# Computed band gap and ionisation energy, films with (110) faces that contain sulfur

Listed below are 8 films with (110) faces that contain sulfur with their band gap and ionisation energy. All values were calculated with PBEsol, using VASP 6.6.1.

| crystal | crystal structure | film | band gap (eV) | ionisation energy (eV) |
|---|---|---|---|---|
| KHS(110) | Pmc2_1 | 4.1 Å | 3.001 | 4.3 |
| CuInS2(110) | I-42d | 5.8 Å | 0.874 | 5.2 |
| Zn5Te2S3(110) | – | 10 Å, Te at the surface | 1.239 | 4.6 |
| Pb5Se4S(110) | I4/mmm | 9.1 Å | 0.669 | 4.4 |
| Pb3TeSeS(110) | I4mm | 9.3 Å | 0.656 | 4.4 |
| Pb4Se3S(110) | P4/mmm | 6.0 Å | 1.232 | 4.4 |
| Sb2AsS2(110) | C2/m | 14.7 Å | 0.229 | 5.1 |
| Pb5TeS4(110) | I4/m | 20.1 Å | 0.563 | 4.3 |

At the top of the range in band gap stands KHS(110), with 3.001 eV. At the bottom stands Sb2AsS2(110), with 0.229 eV. The ionisation energy and the band gap appear unrelated across this table.